The table holds the lattice parameter a and lattice parameter b of 7 crystals of space group Fddd that contain oxygen. All values are my own calculations with MACE-MPA-0+D3(BJ), run in MACE.

```
crystal    a (Å)    b (Å)
Au2SO4      5.14  11.5671
Hg2SiO4     6.55  10.9385
Hg2GeO4     6.67  10.9347
Li2SO4      5.61   9.2224
K3Ca2SbO6   7.24   9.8648
Na2SeO4     6.10  10.1857
Na2SO4      5.88   9.8281
```

Of all entries, K3Ca2SbO6 comes out with the largest lattice parameter a (7.24 Å), while Au2SO4 has the smallest (5.14 Å). In this set the lattice parameter b does not follow the lattice parameter a in any clear way. I get a mean lattice parameter a of 5.54 Å for the 3 crystals that contain sulfur and 6.64 Å for the remaining ones.